The table below lists the maximum atomic spin moment and change in volume per atom of 9 point defects in crystals that contain vanadium, all calculated with PBE in VASP.

| crystal | crystal structure | defect | max. spin moment of an atom (μB) | change in volume (%) |
|---|---|---|---|---|
| LaVO4 | I4_1/amd | Sn-doped, cell of 36 atoms | 0.11 | 1.9 |
| V6GaSi | Pm-3 | Ge-doped, cell of 32 atoms | 0.17 | 0.5 |
| ScV2BrN2 | P-6m2 | P-doped, cell of 24 atoms | 0.47 | -1.6 |
| LiMgVO4 | Cmcm | N-doped, cell of 28 atoms | 0.50 | 1.2 |
| HfV2MoO8 | Cmmm | Ni-doped, cell of 24 atoms | 1.29 | -0.2 |
| KVCu2Se4 | Ama2 | 25% Co | 1.66 | -0.7 |
| Zr3VN4 | Pm-3m | Mo-doped, cell of 32 atoms | 1.93 | 0.1 |
| VInO3 | R32 | 16.7% F | 2.15 | 4.9 |
| KVH3 | cubic perovskite | Mo-doped, cell of 40 atoms | 2.59 | 0.2 |

Knowing the change in volume per atom of a crystal in this table tells you little about its maximum atomic spin moment. For the 4 crystals that contain oxygen, the change in volume per atom averages 1.9 %, compared with -0.3 % for all the others. Sorted from the largest change in volume per atom to the smallest change in volume per atom, the list starts with VInO3 with 16.7% F at 4.9 % and ends with P-doped ScV2BrN2 at -1.6 %.